# Table of change in volume per atom and distance to the site's neighbours for point defects in crystals that contain sulfur

The table covers 13 point defects in crystals that contain sulfur. Their change in volume per atom and distance to the site's neighbours were obtained from calculations with MACE-MPA-0+D3(BJ) in MACE 0.3.16.

```
crystal	crystal structure	defect	change in volume (%)	mean distance to neighbours (Å)
Sn4Se3S5	P3m1	25% Ta	-2.710	2.5277
Cu2ZnSnS4	I-42m	Ga-doped, cell of 32 atoms	-1.557	2.3047
Hf2SeS3	P3m1	Sc-doped, −1.5% biaxial strain in the (0001) plane, cell of 24 atoms	-1.375	2.5478
ZrHfTi2S8	P2/m	V-doped, cell of 24 atoms	-1.361	2.4129
GaS	R-3m	25% Al	-0.908	2.3474
In3SbSe4S2	Cm	8.33% As	-0.279	2.7018
W2SeS3	Cm	P-doped, cell of 36 atoms	-0.257	2.3930
CdS	rock salt	12.5% Lu	0.003	2.6950
TiSnS4	P3m1	Ta-doped, cell of 24 atoms	0.270	2.4731
Zn2SeS	P3m1	12.5% Li	0.549	2.3995
WS2	P6_3/mmc	12.5% Al	0.923	2.3874
ZnPbSeS	P3m1	12.5% Al	1.052	2.3685
MoS2	P6_3/mmc	Bi-doped, cell of 24 atoms	2.856	2.6336
```

Sorting by distance to the site's neighbours leaves the change in volume per atom without a recognizable pattern. The mean change in volume per atom is -1.332 % for the 3 crystals that contain tin and 0.120 % for all others. Of all entries, the change in volume per atom is largest for Bi-doped MoS2, at 2.856 %, and smallest for Sn4Se3S5 with 25% Ta, at -2.710 %.